Calculated density and mean nearest-neighbour distance for crystals of three elements

All values in the following table come from PET-OMat-S calculations in UPET 0.3.1 and give the density and mean nearest-neighbour distance of 17 crystals of three elements.

| crystal | density (g/cm³) | mean nearest-neighbour distance (Å) |
|---|---|---|
| MgGa2S4 (Cccm) | 3.3 | 2.375 |
| LiFeF4 (Cmmm) | 3.4 | 1.959 |
| YIn2N3 (Immm) | 7.3 | 2.353 |
| MnNiF4 (Cmmm) | 4.2 | 2.051 |
| FeNiB (Ima2) | 7.8 | 2.135 |
| Al3GaO6 (R3) | 4.5 | 1.886 |
| Sn4Te3Se (P4/mmm) | 6.1 | 3.112 |
| Mn2FeNi3 (Pmmm) | 8.0 | 2.511 |
| MgTi11Si8 (P4/m) | 4.2 | 2.507 |
| BaCo2As2 (I4/mmm) | 6.7 | 2.548 |
| CoPd3Ge2 (Amm2) | 9.6 | 2.522 |
| Na2WO4 (spinel) | 4.9 | 1.997 |
| RbKCl2 (P4/mmm) | 2.3 | 3.278 |
| Mn4Si3Ge (R3) | 6.5 | 2.322 |
| SiSn2C (P3m1) | 5.2 | 2.336 |
| Fe3CoB4 (Imm2) | 7.1 | 1.966 |
| ZrHf3O8 (Cmmm) | 9.5 | 2.196 |

Knowing the mean nearest-neighbour distance of a crystal here does not tell you much about its density, since the two are not related in any obvious way. Mn2FeNi3 and MgTi11Si8 match closely in mean nearest-neighbour distance (2.511 Å versus 2.507 Å) but are well apart in density, where Mn2FeNi3 has 8.0 g/cm³ and MgTi11Si8 has 4.2 g/cm³. Of all the crystals in the table, CoPd3Ge2 has the highest density at 9.6 g/cm³, while RbKCl2 has the lowest at 2.3 g/cm³.